# Minimum direct gaps for a set of crystals of two elements

Using GPAW with LDA, I obtained minimum direct gaps for 17 crystals of two elements. These are listed in the table. For the structures, I used those obtained earlier by relaxation with r2SCAN. The mean atomic mass is not a result of the calculations. It follows directly from the formula.

\begin{tabular}{lrr}
\hline
crystal & minimum direct gap (eV) & mean atomic mass (u) \\
\hline
HgSe (P3\_121) & 0.96 & 140 \\
Cs2Te3 (Cmc2\_1) & 0.69 & 130 \\
Ga4I7 (R-3m) & 0.69 & 106 \\
SiSe2 (I-42d) & 2.48 & 62 \\
SiSe2 (P3\_121) & 1.77 & 62 \\
SbO2 (C2/c) & 2.18 & 51 \\
ZnS (P3m1) & 1.95 & 49 \\
Y2O3 (Ia-3) & 4.02 & 45 \\
BAs (zinc blende) & 3.26 & 43 \\
KCl (rock salt) & 4.62 & 37 \\
CrSi2 (P6\_422) & 0.49 & 36 \\
GeO2 (P6\_222) & 3.22 & 35 \\
AlP (zinc blende) & 3.03 & 29 \\
MgF2 (fluorite) & 6.78 & 21 \\
BeS (zinc blende) & 5.46 & 21 \\
NaN3 (R-3m) & 4.32 & 16 \\
MgC2 (I4/mmm) & 3.44 & 16 \\
\hline
\end{tabular}

The largest minimum direct gap in the table belongs to MgF2 (6.78 eV), the smallest to CrSi2 (0.49 eV). As a rule, the mean atomic mass is lower where the minimum direct gap is larger, though not in every case.

This does not hold for SiSe2 (I-42d) and CrSi2. Although SiSe2 (I-42d) has the larger minimum direct gap (2.48 eV against 0.49 eV), its mean atomic mass of 62 u is higher than that of CrSi2, 36 u. For the 3 crystals that contain silicon, the minimum direct gap averages 1.58 eV. For all other crystals in the table it averages 3.19 eV.